**Computed values of minimum direct gap and effective electron mass: crystals that contain germanium**

This table contains calculated minimum direct gap and effective electron mass for 14 crystals that contain germanium. Method: rev-vdW-DF2. Program: Quantum ESPRESSO.

```
crystal     structure  minimum direct gap (eV)  electron mass (mₑ)
Ge3SnI8          P3m1                      1.6               0.299
Ge7SnSe8           Cm                      0.9               0.231
GeSnTeS           R3m                      0.4               0.261
GeSnBi4Te8       C2/m                      0.4               0.117
Ge3TeSeS         P3m1                      0.6               0.332
Ge2Bi2Te5       P-3m1                      0.6               0.129
Ge3Te2Se         P3m1                      0.7               0.281
Ge2SbS2I3        Cmcm                      0.7               0.219
GeSnO2         Cmc2_1                      2.1               0.453
GeSnO2         Pmc2_1                      1.7               0.396
Ge8Te4Se3S         Pm                      0.4               0.237
MgGe3O4          Amm2                      1.8               0.430
GeSnO2           Aem2                      2.2               0.433
Ge4TeSe3       P2_1/m                      0.5               0.269
```

Across the table, the effective electron mass ranges from 0.117 mₑ for GeSnBi4Te8 to 0.453 mₑ for GeSnO2 (Cmc2_1). Where the effective electron mass is larger, the minimum direct gap is mostly larger as well. The tendency does not hold in every case. Compare GeSnTeS and Ge2Bi2Te5: the former has the larger effective electron mass (0.261 mₑ against 0.129 mₑ), but its minimum direct gap is smaller (0.4 eV against 0.6 eV). Among the 4 crystals that contain oxygen, the effective electron mass averages 0.428 mₑ. The other crystals average 0.238 mₑ.